### Memo on maximum gap near the Fermi level, change in volume per atom and distance to the site's neighbours of point defects in crystals that contain nitrogen

The maximum gap near the Fermi level, change in volume per atom and distance to the site's neighbours of 15 point defects in crystals that contain nitrogen are tabulated below. I obtained them from calculations with PBE, carried out in VASP 6.6.1.

```json
[
  {"crystal": "Sc4AlN5", "crystal structure": "R-3m", "defect": "In-doped, cell of 40 atoms", "max. gap near the Fermi level (eV)": 0.3, "change in volume (%)": 2.196, "mean distance to neighbours (Å)": 2.2644},
  {"crystal": "AlB2N3", "crystal structure": "Imm2", "defect": "C-doped, cell of 30 atoms", "max. gap near the Fermi level (eV)": 1.6, "change in volume (%)": 0.741, "mean distance to neighbours (Å)": 1.5918},
  {"crystal": "TiSi2GeN4O2", "crystal structure": "P1", "defect": "16.7% Cl", "max. gap near the Fermi level (eV)": 2.9, "change in volume (%)": 4.350, "mean distance to neighbours (Å)": 2.2962},
  {"crystal": "Li16Nb2N8O", "crystal structure": "R-3", "defect": "Na-doped, cell of 27 atoms", "max. gap near the Fermi level (eV)": 3.3, "change in volume (%)": 4.099, "mean distance to neighbours (Å)": 2.4635},
  {"crystal": "AlAuC2N4", "crystal structure": "C2/m", "defect": "16.7% B", "max. gap near the Fermi level (eV)": 2.3, "change in volume (%)": -1.459, "mean distance to neighbours (Å)": 1.3422},
  {"crystal": "Si3Ge3N8", "crystal structure": "Imm2", "defect": "Sb-doped, cell of 28 atoms", "max. gap near the Fermi level (eV)": 1.8, "change in volume (%)": 5.317, "mean distance to neighbours (Å)": 2.1022},
  {"crystal": "Sc2InN3", "crystal structure": "C2/m", "defect": "8.33% C", "max. gap near the Fermi level (eV)": 0.9, "change in volume (%)": 0.926, "mean distance to neighbours (Å)": 2.3008},
  {"crystal": "Si3N4", "crystal structure": "Fd-3m", "defect": "Ga-doped, cell of 28 atoms", "max. gap near the Fermi level (eV)": 3.4, "change in volume (%)": 2.328, "mean distance to neighbours (Å)": 1.9120},
  {"crystal": "Al3Ga2N5", "crystal structure": "R-3m", "defect": "16.7% Mg", "max. gap near the Fermi level (eV)": 2.6, "change in volume (%)": 0.382, "mean distance to neighbours (Å)": 2.1652},
  {"crystal": "Ga5InN6", "crystal structure": "P3m1", "defect": "O-doped, cell of 36 atoms", "max. gap near the Fermi level (eV)": 0.5, "change in volume (%)": 0.960, "mean distance to neighbours (Å)": 2.0832},
  {"crystal": "AlGa2N3", "crystal structure": "Cm", "defect": "5.56% S", "max. gap near the Fermi level (eV)": 2.1, "change in volume (%)": 4.543, "mean distance to neighbours (Å)": 2.2881},
  {"crystal": "Al5GaN6", "crystal structure": "P31m", "defect": "As-doped, cell of 36 atoms", "max. gap near the Fermi level (eV)": 2.3, "change in volume (%)": 4.771, "mean distance to neighbours (Å)": 2.2698},
  {"crystal": "Al3InN4", "crystal structure": "Pm", "defect": "Sn-doped, cell of 32 atoms", "max. gap near the Fermi level (eV)": 1.9, "change in volume (%)": 0.677, "mean distance to neighbours (Å)": 2.1176},
  {"crystal": "Sc3InN4", "crystal structure": "I4/mmm", "defect": "Sn-doped, cell of 32 atoms", "max. gap near the Fermi level (eV)": 0.7, "change in volume (%)": -0.159, "mean distance to neighbours (Å)": 2.2690},
  {"crystal": "AlN", "crystal structure": "zinc blende", "defect": "6.25% Zn", "max. gap near the Fermi level (eV)": 3.1, "change in volume (%)": 1.038, "mean distance to neighbours (Å)": 2.0283}
]
```

Knowing the maximum gap near the Fermi level of a crystal in this set tells me little about its change in volume per atom. No crystal in the table exceeds Ga-doped Si3N4 in maximum gap near the Fermi level (3.4 eV), and none falls below In-doped Sc4AlN5 (0.3 eV).